Computed distance to the site's neighbours, change in volume per atom and maximum gap near the Fermi level of point defects in crystals that contain sulfur

This table covers 17 point defects in crystals that contain sulfur. The distance to the site's neighbours, change in volume per atom and maximum gap near the Fermi level shown for each were calculated with r2SCAN+D3(BJ), with the unnamed plane-wave code as the code.

| crystal | crystal structure | defect | mean distance to neighbours (Å) | change in volume (%) | max. gap near the Fermi level (eV) |
|---|---|---|---|---|---|
| SiS2 | P2_1/c | Bi-doped, cell of 36 atoms | 2.585 | 4.1 | 2.33 |
| HfS2 | CdI2 type | N-doped, cell of 27 atoms | 2.041 | −2.7 | 1.47 |
| MoSeS | R3m | 25% Cl, −3% biaxial strain in the (0001) plane | 2.473 | 0.6 | 1.08 |
| Cd2SeS | P-4m2 | As-doped, cell of 32 atoms | 2.577 | 0.6 | 0.95 |
| As2S3 | C2/m | 8.33% Sn | 2.633 | 0.6 | 0.89 |
| WMoS4 | Cm | As-doped, cell of 36 atoms | 2.534 | −0.4 | 0.83 |
| MoS2 | R3m | I-doped, cell of 48 atoms | 2.774 | 2.4 | 0.77 |
| S | P3_221 | Co-doped, cell of 27 atoms | 2.212 | −1.5 | 0.72 |
| WMoSeS3 | P3m1 | V-doped, cell of 24 atoms | 2.362 | −1.1 | 0.71 |
| In2SeS | R3m | P-doped, cell of 32 atoms | 2.505 | −0.4 | 0.65 |
| Bi2Sb2Te5S | Cm | Cd-doped, cell of 30 atoms | 3.058 | −1.2 | 0.61 |
| La3SO3 | R-3 | Sb-doped, cell of 28 atoms | 3.160 | 3.4 | 0.54 |
| Cu2ZnSnS4 | I-4 | O-doped, cell of 32 atoms | 2.241 | −1.7 | 0.43 |
| TiS3 | P2_1/m | N-doped, cell of 32 atoms | 2.332 | −0.4 | 0.42 |
| MoTeS | R3m | 8.33% As | 2.536 | −0.5 | 0.42 |
| TiS2 | CdI2 type | 5.56% Br | 2.670 | 1.9 | 0.37 |
| NbS3 | P-1 | 12.5% Zr | 2.622 | −0.2 | 0.23 |

The maximum gap near the Fermi level and the distance to the site's neighbours appear unrelated in this table, at least in any clear way.